### A table of band gaps for crystals that contain gallium

We report the band gaps of 10 crystals that contain gallium, calculated at the HSE06 level with VASP. Before the present calculations, each structure was relaxed with PBEsol. The formula alone determines the mean atomic mass listed in the table. Whether each of these crystals can be synthesised is not settled by such calculations. Some of them exist only on paper.

\begin{tabular}{lrr}
\hline
crystal & band gap (eV) & mean atomic mass (u) \\
\hline
GaInAsN (P3m1) & 0.00 & 68.4 \\
Ga3SbAsP (P3m1) & 0.45 & 72.8 \\
TaGaC2 (P6\_3mc) & 1.19 & 68.7 \\
GaCuCl4 (Cmmm) & 1.53 & 45.8 \\
GaAg2BTe3Se (P1) & 1.64 & 94.8 \\
Al3Ga2In3As6P2 (Pm) & 1.65 & 67.3 \\
AlGa2InAs2P2 (Pm) & 1.76 & 61.6 \\
Ga4InP5 (R3m) & 2.02 & 54.9 \\
ScGa3In2N6 (P31m) & 2.61 & 47.3 \\
MgGa4CdO8 (F-43m) & 4.00 & 38.8 \\
\hline
\end{tabular}

Where the mean atomic mass is higher, the band gap is usually smaller. Compared with GaInAsN, GaAg2BTe3Se has a higher mean atomic mass (94.8 u versus 68.4 u) and yet a larger band gap (1.64 eV versus 0.00 eV). Likewise, AlGa2InAs2P2 shows a higher mean atomic mass than GaCuCl4 (61.6 u versus 45.8 u), while its band gap (1.76 eV) is larger than that of GaCuCl4 (1.53 eV).